A table of computed density and volume per atom for crystals that contain indium

Computed values of the density and volume per atom are given for 8 crystals that contain indium. We used r2SCAN within VASP. The mean atomic mass follows from the composition. It is not an output of the calculations.

| crystal | density (g/cm³) | volume per atom (Å³) | mean atomic mass (u) |
|---|---|---|---|
| Al3InAs4 (P-43m) | 4.26 | 24.1 | 61.9 |
| Ga3InP4 (P-43m) | 4.31 | 21.6 | 56.0 |
| Al2InN3 (P1) | 4.88 | 12.0 | 35.1 |
| In3P2N (P3m1) | 5.24 | 22.2 | 70.1 |
| In3BAs4 (I-42m) | 5.67 | 24.0 | 81.9 |
| InSe2 (cubic Laves) | 6.00 | 25.2 | 90.9 |
| InSe (rock salt) | 6.40 | 25.1 | 96.9 |
| InAs (Fd-3m) | 7.00 | 22.5 | 94.9 |

In most cases, the crystals with a larger volume per atom also have a higher mean atomic mass. The trend does not hold for Al3InAs4 and InAs. Al3InAs4 has a volume per atom of 24.1 Å³, which is larger than the 22.5 Å³ of InAs. Its mean atomic mass of 61.9 u is still lower than the 94.9 u of InAs. Among these crystals, the volume per atom is largest for InSe2 (25.2 Å³). It is smallest for Al2InN3 (12.0 Å³).